The table lists the density and maximum atomic spin moment of 6 crystals that contain gadolinium, all calculated with PBE in VASP 6.6.1.

```
crystal,structure,density (g/cm³),max. spin moment of an atom (μB)
GdGa3O6,Cm,6.08,6.763
GdTlHg,P6_3/mmc,11.74,6.867
Gd4SeSO4,P2/m,7.49,6.772
Gd3SbC,Pm-3m,8.39,6.830
Gd2ScAlO6,P4/mmm,6.79,6.765
LaGd3S6,P3m1,5.37,6.767
```

Crystals with a larger maximum atomic spin moment mostly have a higher density as well. The tendency fails for LaGd3S6 against GdGa3O6: the maximum atomic spin moment of LaGd3S6 is larger (6.767 μB versus 6.763 μB), and still its density is lower (5.37 g/cm³ versus 6.08 g/cm³).